**Fermi velocity and density of states near the Fermi level computed for crystals of space group P4/mmm**

This table lists the Fermi velocity and density of states near the Fermi level of 15 crystals of space group P4/mmm, calculated with SCAN in GPAW 26.7.0. The geometries used here were obtained from an earlier relaxation with PBE. The mean atomic mass is determined by the formula and is therefore independent of the method used.

| crystal | mean atomic mass (u) | mean Fermi velocity (×10⁵ m/s) | DOS within 0.2 eV of the Fermi level (states/eV per atom) |
|---|---|---|---|
| AlIn | 70.90 | 15.2 | 0.4 |
| PbBi | 208.09 | 11.4 | 0.5 |
| Al3Cu | 36.12 | 11.3 | 0.3 |
| CdSnSeS | 85.54 | 7.4 | 0.2 |
| AlGaNi2 | 53.52 | 6.9 | 0.4 |
| FePt | 125.46 | 5.6 | 0.6 |
| FeNi | 57.27 | 5.4 | 0.6 |
| FePd | 81.13 | 5.4 | 0.6 |
| MgCuPI | 61.43 | 4.2 | 0.6 |
| TiAl | 37.42 | 4.2 | 0.8 |
| MgCuPBr | 49.68 | 4.2 | 0.6 |
| NiMo | 77.32 | 4.1 | 1.0 |
| VAl | 38.96 | 4.0 | 0.6 |
| Co2IrRu | 102.79 | 3.6 | 1.2 |
| TaCo2Ru | 99.97 | 3.4 | 0.9 |

Of the crystals listed, Co2IrRu has the highest density of states near the Fermi level (1.2 states/eV per atom) and CdSnSeS the lowest (0.2 states/eV per atom). The density of states near the Fermi level and the Fermi velocity broadly move in opposite directions: where the density of states near the Fermi level is higher, the Fermi velocity is usually lower. TiAl and VAl run against the tendency: with a density of states near the Fermi level of 0.8 states/eV per atom against 0.6 states/eV per atom, TiAl has the higher density of states near the Fermi level, whereas its Fermi velocity, 4.2 ×10⁵ m/s against 4.0 ×10⁵ m/s, is higher. A further exception concerns AlIn and CdSnSeS. AlIn has the higher density of states near the Fermi level (0.4 states/eV per atom against 0.2 states/eV per atom), yet its Fermi velocity is higher (15.2 ×10⁵ m/s against 7.4 ×10⁵ m/s).